Density of states near the Fermi level and work function for a set of films that contain iridium

The table below lists the density of states near the Fermi level and work function of 13 films that contain iridium, as calculated with PBEsol in VASP. The crystal structures had been relaxed with PBE before these calculations were performed.

| crystal | crystal structure | film | DOS within 0.2 eV of the Fermi level (states/eV per atom) | work function (eV) |
|---|---|---|---|---|
| LaIr2Si2(100) | I4/mmm | 6.2 Å | 0.624 | 4.2 |
| NiPd2IrGe2(001) | P-4m2 | 12.9 Å | 0.485 | 4.7 |
| IrSi(100) | Pnma | 11.1 Å | 0.642 | 5.0 |
| LaIrSi3(100) | I4mm | 8.6 Å | 0.478 | 4.1 |
| NbIr3(111) | – | 9 Å, Ir at the surface | 0.839 | 5.3 |
| Zr2Al3Ir3(111) | – | 9 Å, Al at the surface | 0.540 | 4.0 |
| ZrIr3(111) | – | 9 Å, Ir at the surface | 1.131 | 4.8 |
| Al3Ir(11-20) | P6_3/mmc | 6.4 Å | 0.350 | 4.6 |
| PdIrGe(100) | P4/nmm | 3.9 Å | 0.940 | 5.1 |
| Nb2Ni3Ir3(111) | – | 9 Å, Ni at the surface | 0.790 | 4.7 |
| Al2CuIr(110) | Cmme | 10.8 Å | 0.316 | 4.8 |
| PdIr2(100) | I4/mmm | 4.1 Å | 1.879 | 5.0 |
| Co2Ir(001) | C2/c | 10.4 Å | 1.373 | 5.3 |

A tendency can be seen for the work function to be larger in those crystals whose density of states near the Fermi level is higher. One departure from this pattern concerns LaIr2Si2(100) and Al2CuIr(110). The density of states near the Fermi level of LaIr2Si2(100) is higher (0.624 states/eV per atom against 0.316 states/eV per atom), while its work function is smaller (4.2 eV against 4.8 eV). The highest density of states near the Fermi level in the table belongs to PdIr2(100) (1.879 states/eV per atom), the lowest to Al2CuIr(110) (0.316 states/eV per atom).